# Crystals of space group I-4: density and net spin moment per atom

All 11 crystals of space group I-4 in the table were run through VASP with PBEsol to obtain their density and net spin moment per atom.

| crystal | density (g/cm³) | net moment per atom (μB) |
|---|---|---|
| Gd2WSiO8 | 7.6 | 1.2 |
| SrZrRuPbO6 | 7.5 | 0.2 |
| SrCaHfRuO6 | 6.8 | 0.2 |
| ErYV2O8 | 5.8 | 0.2 |
| MnAlCdAgO4 | 5.7 | 0.6 |
| VBeAg2Se4 | 5.6 | 0.1 |
| MnGaCu2Se4 | 5.5 | 0.5 |
| MgZnNi4O8 | 5.5 | 0.3 |
| Cu4SiSnO8 | 5.2 | 0.2 |
| LiCoPO4 | 3.2 | 0.4 |
| LiCrPO4 | 3.1 | 0.6 |

Looking down the net spin moment per atom column, the values run from 0.1 μB for VBeAg2Se4 to 1.2 μB for Gd2WSiO8. No clear relation between net spin moment per atom and density shows up in this table.